**Overview of the calculated Debye temperature and maximum zone-centre phonon frequency without LO shift of crystals that contain magnesium**

The table lists the calculated Debye temperature and maximum zone-centre phonon frequency without LO shift of 13 crystals that contain magnesium. All values were obtained with MACE-MPA-0 in MACE.

| crystal | structure | elastic Debye temperature (K) | max. phonon at Γ, no LO shift (cm⁻¹) |
|---|---|---|---|
| MgCO3 | R-3c | 709.1 | 1400.04 |
| Mg4SiGeO8 | P3m1 | 602.4 | 894.31 |
| MgSiO3 | R3c | 947.9 | 823.07 |
| Mg2Al3GaO8 | C2/m | 809.5 | 721.21 |
| MgTi4CoO8 | F-43m | 499.3 | 582.98 |
| Mg2Zn3O5 | R3m | 462.9 | 572.61 |
| Mg3CdO4 | Pm | 424.9 | 544.94 |
| MgGa2N2 | R-3m | 421.9 | 467.46 |
| MgTi4ZnS8 | F-43m | 360.0 | 374.05 |
| MgZn4S5 | I-4m2 | 337.4 | 372.35 |
| MgCd5Se3S3 | Pm | 195.4 | 312.37 |
| Mg2Zn2CdTe5 | Imm2 | 185.1 | 261.15 |
| MgAl2Ga | I-4m2 | 303.6 | 238.30 |

Of the crystals listed, MgSiO3 has the highest Debye temperature (947.9 K) and Mg2Zn2CdTe5 the lowest Debye temperature (185.1 K). Where the maximum zone-centre phonon frequency without LO shift is higher, the Debye temperature is mostly higher too.

Counter to this tendency, the Debye temperature of MgCO3 (709.1 K) is lower than that of MgSiO3 (947.9 K), even though the maximum zone-centre phonon frequency without LO shift of MgCO3 is higher (1400.04 cm⁻¹ vs 823.07 cm⁻¹). The 7 crystals that contain oxygen have a mean Debye temperature of 636.6 K, whereas the mean for the remaining crystals is 300.6 K.